The table below lists the mean nearest-neighbour distance and formation energy of 9 crystals that contain lutetium, all calculated with rev-vdW-DF2 in CP2K.

```
crystal     structure  mean nearest-neighbour distance (Å)  formation energy (eV/atom)
Lu4Se3S         Pm-3m                               2.7720                      −1.707
LuB2           P6/mmm                               2.1108                      −0.758
LuScN2         P4/mmm                               2.3062                      −2.118
LuAl8Cu4       I4/mmm                               2.6339                      −0.283
Lu2BiN         P4/nmm                               2.4422                      −1.341
LuZrN2           R-3m                               2.3057                      −2.085
Rb2LuTlCl6     P4/mmm                               2.8411                      −1.943
LuAgSi          P-62m                               2.7321                      −0.535
CaLuH2N         P-6m2                               2.2234                      −0.397
```

We looked for a connection between mean nearest-neighbour distance and formation energy in these data but found none that is clear. Of all the crystals in the table, Rb2LuTlCl6 has the largest mean nearest-neighbour distance, at 2.8411 Å, and LuB2 the smallest mean nearest-neighbour distance, at 2.1108 Å.